We calculated the gap between filled and empty levels, distance to the site's neighbours and change in volume per atom of 16 point defects in crystals that contain chlorine with r2SCAN. The calculations were run in VASP 6.6.1. The results are in the table.

| crystal | crystal structure | defect | gap between filled and empty levels (eV) | mean distance to neighbours (Å) | change in volume (%) |
|---|---|---|---|---|---|
| SrClF | P4/nmm | Te-doped, cell of 24 atoms | 0.00 | 3.44 | 4.889 |
| PbCl2 | Pnma | 25% Sb | 0.00 | 3.06 | 3.608 |
| RbK2Cl3 | Immm | 10% Ba | 0.00 | 3.10 | 3.605 |
| Na5BrCl4 | R-3m | K-doped, cell of 30 atoms | 5.03 | 3.05 | 2.789 |
| Li3ClO | Pm-3m | F-doped, cell of 40 atoms | 0.00 | 2.04 | 2.783 |
| CaClF | P4/nmm | Sr-doped, cell of 24 atoms | 6.29 | 2.48 | 2.117 |
| K2PtCl4 | P4/mmm | Sb-doped, cell of 28 atoms | 1.18 | 2.65 | 1.971 |
| KNaCl2 | P4/mmm | Se-doped, cell of 32 atoms | 0.96 | 3.10 | 1.232 |
| Ca2Br3Cl | Pm | Bi-doped, cell of 24 atoms | 1.41 | 3.13 | 1.167 |
| Rb3Cr2Cl9 | P6_3/mmc | Br-doped, cell of 28 atoms | 2.30 | 2.60 | 1.080 |
| K2BrCl | R-3m | S-doped, cell of 28 atoms | 1.17 | 3.25 | 0.704 |
| Hg3S2Cl2 | I2_13 | Se-doped, cell of 28 atoms | 2.39 | 2.53 | 0.589 |
| RbNiCl3 | P6_3/mmc | Co-doped, cell of 30 atoms | 1.75 | 2.43 | 0.206 |
| Cs2ReCl6 | Fm-3m | W-doped, cell of 36 atoms | 0.00 | 2.39 | -0.005 |
| LiNbCl6 | R-3 | W-doped, cell of 32 atoms | 0.00 | 2.33 | -0.696 |
| K2PdCl4 | P4/mmm | Sr-doped, cell of 28 atoms | 0.00 | 3.05 | -2.255 |

There is no clear trend between distance to the site's neighbours and gap between filled and empty levels in this set of crystals.